We start from a table of 9 crystals of space group C2/m. The columns give the densities of states near the Fermi level, which were obtained from vdW-DF-cx calculations run in SIESTA. A relaxation with r2SCAN provided the crystal structures for these calculations. The mean atomic mass listed here follows from the formula and does not depend on the calculations.

```
crystal     DOS within 0.2 eV of the Fermi level (states/eV per atom)  mean atomic mass (u)
WMo                                                              0.53                 139.9
SiGePb                                                           0.12                 102.6
ZrTa3C4                                                          0.30                  85.3
Hf2TaNb2C5                                                       0.32                  78.4
Ti3Se4                                                           0.92                  65.6
HfMo3N4                                                          0.36                  65.3
Zr2HfTiN4                                                        0.37                  58.1
SiGeC                                                            0.06                  37.6
Si7C                                                             0.39                  26.1
```

- If we sort by density of states near the Fermi level, Ti3Se4 comes out on top with 0.92 states/eV per atom and SiGeC ends up last with 0.06 states/eV per atom.
- In this set of crystals, knowing the mean atomic mass tells us little about the density of states near the Fermi level.
- Look at Ti3Se4 next to HfMo3N4: a mean atomic mass of 65.6 u against 65.3 u is hardly a difference, but a density of states near the Fermi level of 0.92 states/eV per atom against 0.36 states/eV per atom clearly is.